Let's look at 8 crystals of space group P6_3/mmc. We use the unnamed code with HSE06 to calculate their band gaps, and the table sums them up. We work out the mean atomic mass from the formula, so it isn't a result of the calculations.

```
crystal,band gap (eV),mean atomic mass (u)
N,9.37,14.0
MgO,5.05,20.2
BP,1.32,20.9
GaN,2.68,41.9
SrO,4.00,51.8
MoS2,1.97,53.4
SnTe,0.75,123.2
PbTe,1.56,167.4
```

N has the largest band gap in the table, 9.37 eV, and SnTe has the smallest, 0.75 eV. Band gap and mean atomic mass tend to pull in opposite directions here: a larger band gap usually comes with a lower mean atomic mass. Not every pair follows it. SrO has a band gap of 4.00 eV and BP one of 1.32 eV, but the mean atomic mass of SrO is 51.8 u, which is higher than the 20.9 u of BP.